The band gap and effective electron mass shown here were obtained from PBE+D3 calculations in CP2K 2026.2 for 10 crystals of three elements. The atomic positions and cell shapes came from an earlier relaxation with PBE.

| crystal | band gap (eV) | electron mass (mₑ) |
|---|---|---|
| CaGa4O7 (C2/c) | 2.5 | 0.354 |
| Mg5SeS4 (R3m) | 2.5 | 0.234 |
| LuAl3O6 (R3) | 4.8 | 0.370 |
| Ge2N2O (Cmc2_1) | 2.7 | 0.324 |
| RbAu2Br3 (Cmcm) | 1.3 | 0.436 |
| KAu3S2 (C2/m) | 1.2 | 0.382 |
| Sn4SeS7 (R3m) | 1.0 | 0.425 |
| AlInO3 (R-3c) | 2.0 | 0.265 |
| Cd6Te5Se (P31m) | 0.5 | 0.054 |
| ZnSnO3 (R32) | 1.0 | 0.168 |

I looked for a link between effective electron mass and band gap but found none that was clear in these data.

As a rule, PBE+D3 gives band gaps that are smaller than those measured.